Using PBEsol as implemented in VASP 6.6.1, we computed the electronic permittivity, maximum zone-centre phonon frequency without LO shift, minimum optical phonon frequency and mean nearest-neighbour distance of 14 crystals of space group P3m1. The table below summarizes these values.

| crystal | electronic relative permittivity | max. phonon at Γ, no LO shift (cm⁻¹) | min. optical phonon at Γ (cm⁻¹) | mean nearest-neighbour distance (Å) |
|---|---|---|---|---|
| MgCd2S3 | 5.466 | 354.8 | 38.7 | 2.48 |
| Mg5CdSe6 | 5.108 | 319.4 | 25.6 | 2.58 |
| ScGa2InO6 | 4.659 | 708.8 | 77.6 | 2.01 |
| Be3CdSeS3 | 5.920 | 633.2 | 49.6 | 2.14 |
| ScCuS2 | 10.992 | 370.7 | 108.7 | 2.32 |
| Si4SnC5 | 7.658 | 915.3 | 102.4 | 1.90 |
| CaZn2SeS2 | 5.723 | 350.5 | 28.1 | 2.39 |
| Ca2AsCl | 5.176 | 250.4 | 88.9 | 2.81 |
| LuCuBrN | 7.107 | 614.7 | -44.3 | 2.12 |
| GaAl3N4 | 4.838 | 806.4 | 129.7 | 1.90 |
| LiCuHBr | 7.368 | 937.9 | -131.0 | 2.03 |
| BeCd2S3 | 6.052 | 597.5 | 33.8 | 2.31 |
| ScAl5N6 | 5.088 | 829.1 | 86.5 | 1.91 |
| Ca2AsI | 5.598 | 235.4 | 55.6 | 2.95 |

In general, the maximum zone-centre phonon frequency without LO shift is lower where the mean nearest-neighbour distance is larger, although the trend is not strict. The trend does not hold for LiCuHBr and GaAl3N4. Although the mean nearest-neighbour distance of LiCuHBr, 2.03 Å, is larger than that of GaAl3N4, 1.90 Å, its maximum zone-centre phonon frequency without LO shift is higher, at 937.9 cm⁻¹ against 806.4 cm⁻¹. The mean maximum zone-centre phonon frequency without LO shift is 278.8 cm⁻¹ among the 3 crystals that contain calcium and 644.3 cm⁻¹ among the rest. Among these crystals, LiCuHBr has the highest maximum zone-centre phonon frequency without LO shift at 937.9 cm⁻¹, while Ca2AsI has the lowest at 235.4 cm⁻¹.

The phonon frequencies are tabulated with imaginary modes given as negative numbers, so any negative value signals that the structure is unstable as it stands.